### Calculated Young's modulus and c-axis Drude plasma energy for crystals of space group P4/mmm that contain aluminium

The table lists the Young's modulus and c-axis Drude plasma energy of 9 crystals of space group P4/mmm that contain aluminium, calculated with PBEsol in VASP.

```
crystal   Young's modulus (GPa)  c-axis Drude plasma energy (eV)
Ti3AlRu2                  209.4                              2.8
Al3Co2Ir                  304.8                              3.7
TaAl2Rh                   201.2                              4.1
TaAl3                     116.4                              4.8
AlRh2Ir                   338.2                              4.8
Al2Ru                     194.8                              5.4
AlRu2Mo                   277.4                              5.5
TaAlCo2                   258.6                              5.5
Al2Cu                     140.1                              8.9
```

The c-axis Drude plasma energy of Al2Cu is the highest in the table, at 8.9 eV, and that of Ti3AlRu2 the lowest, at 2.8 eV. In this table the Young's modulus and the c-axis Drude plasma energy show no clear relation.